I ran RPBE calculations in SIESTA for 6 crystals of space group P-6m2, and the table gives the resulting density of states near the Fermi level and maximum atomic spin moment. Before these runs, the structures had already been relaxed with PBEsol. The mean atomic mass did not need a calculation and simply followed from the chemical formula.

| crystal | DOS within 0.2 eV of the Fermi level (states/eV per atom) | max. spin moment of an atom (μB) | mean atomic mass (u) |
|---|---|---|---|
| Co6WMo | 0.75 | 0.3 | 79.17 |
| CoCu2Ag | 0.65 | 1.7 | 73.47 |
| VIn2CS | 0.62 | 0.8 | 64.93 |
| Rb2VCS | 0.61 | 1.6 | 53.19 |
| Na2VCS | 0.60 | 1.3 | 28.20 |
| VTl2CS | 0.51 | 1.0 | 100.75 |

Of all the crystals in the table, Co6WMo came out with the highest density of states near the Fermi level, 0.75 states/eV per atom, while VTl2CS came out with the lowest density of states near the Fermi level, 0.51 states/eV per atom. The density of states near the Fermi level did not follow the maximum atomic spin moment in any clear way here.